The table below lists density and maximum zone-centre phonon frequency without LO shift for 8 crystals that contain gallium. All values were calculated with PET-MAD-S 1.6 in UPET 0.3.1.

```
crystal            density (g/cm³)  max. phonon at Γ, no LO shift (cm⁻¹)
GaH2F (P4/mmm)                3.34                                1716.7
GaIn4Sb2As3 (R3m)             5.55                                 227.8
Ga2B3Sb2N3 (Cm)               5.55                                1019.6
TiGa6W (C2/m)                 9.03                                 267.6
AlGa2InSb4 (R3m)              5.22                                 316.9
Al2Ga (CdI2 type)             4.21                                 269.3
Ga2In3As2P3 (Cm)              4.95                                 347.0
GaAg6Sn (Pmm2)                9.67                                 158.0
```

For maximum zone-centre phonon frequency without LO shift, GaH2F is at the top with 1716.7 cm⁻¹. GaAg6Sn is at the bottom with 158.0 cm⁻¹. Crystals with a higher density mostly have a lower maximum zone-centre phonon frequency without LO shift. It is a tendency, not a strict rule. Against this, Ga2B3Sb2N3 has a higher density than Al2Ga (5.55 g/cm³ against 4.21 g/cm³). Its maximum zone-centre phonon frequency without LO shift, 1019.6 cm⁻¹, is higher than that of Al2Ga, 269.3 cm⁻¹.

These results do not tell us which of the crystals can be made. Some have never been made and exist only on paper.